### Calculated values of density of states near the Fermi level, band gap, volume per atom and density: crystals that contain phosphorus

The table lists the density of states near the Fermi level, band gap, volume per atom and density of 10 crystals that contain phosphorus, calculated with PBEsol in Quantum ESPRESSO 7.5.

| crystal | DOS within 0.2 eV of the Fermi level (states/eV per atom) | band gap (eV) | volume per atom (Å³) | density (g/cm³) |
|---|---|---|---|---|
| BaZn2P2 (I4/mmm) | 0.052 | 0.00 | 20.38 | 5.38 |
| AlGa2InP2N2 (P2) | 0.083 | 0.00 | 16.27 | 4.74 |
| Zn6As3P (R-3m) | 0.192 | 0.00 | 19.26 | 5.59 |
| AlSbP2Br2 (P2/m) | 0.235 | 0.00 | 23.32 | 4.40 |
| ScP2S4Cl (P4/mmm) | 0.279 | 0.00 | 22.08 | 2.54 |
| LiAlPCl (P6_3mc) | 0.412 | 0.00 | 22.49 | 1.85 |
| VCo2MoP4 (P-6m2) | 0.442 | 0.00 | 12.53 | 6.44 |
| TaWMoP3 (P3m1) | 0.447 | 0.00 | 14.58 | 10.51 |
| Ga2AsP (R-3m) | 0.461 | 0.00 | 17.55 | 5.80 |
| TaWMoP3 (R3) | 0.480 | 0.00 | 14.59 | 10.51 |

On the whole, the volume per atom tends to be smaller where the density is higher. Compare Zn6As3P and AlGa2InP2N2: the density is higher for Zn6As3P (5.59 g/cm³ as opposed to 4.74 g/cm³), yet the volume per atom of Zn6As3P is larger, at 19.26 Å³ against 16.27 Å³. The higher density of Zn6As3P compared with AlGa2InP2N2, despite its larger volume per atom, comes from its heavier atoms: the mean atomic mass is 65 u for Zn6As3P and 46 u for AlGa2InP2N2. As density is mean atomic mass over volume per atom, this accounts for the difference. Splitting the table, the 3 crystals that contain molybdenum give a mean density of 9.15 g/cm³, while the others give 4.33 g/cm³. Not all of these crystals need be possible to make. Calculations like these do not decide that, and some exist only on paper.